Listed below are the Poisson's ratio, elastic constant C44 and lattice parameter a of 10 crystals of space group P4mm that contain platinum, each computed at the MACE-MPA-0 level with MACE.

| crystal | Poisson's ratio | C44 (GPa) | a (Å) |
|---|---|---|---|
| CoNi2Pt | 0.30 | 128.7 | 2.639 |
| TiPdPt2 | 0.37 | 77.3 | 2.797 |
| Cu2AgPt | 0.35 | 68.6 | 2.801 |
| Al2CoPt3 | 0.37 | 48.8 | 2.855 |
| Ti2CuPt | 0.32 | 92.3 | 3.175 |
| Zr2ZnPt | 0.36 | 55.0 | 3.387 |
| FeNi4Cu2Pt | 0.32 | 108.3 | 3.612 |
| MnNi9PdPt | 0.30 | 121.6 | 3.626 |
| Fe2Ni3Pt3 | 0.31 | 124.2 | 3.805 |
| CuPtRuMo9 | 0.43 | 53.0 | 3.971 |

A mean Poisson's ratio of 0.31 was found for the 4 crystals that contain nickel, against 0.37 for the others. On the whole, the elastic constant C44 and the Poisson's ratio moved in opposite directions: crystals whose elastic constant C44 was higher mostly had a lower Poisson's ratio. The trend was broken by TiPdPt2 and Zr2ZnPt: although the elastic constant C44 was higher for TiPdPt2 (77.3 GPa) than for Zr2ZnPt (55.0 GPa), the Poisson's ratio of TiPdPt2 was higher, at 0.37 against 0.36.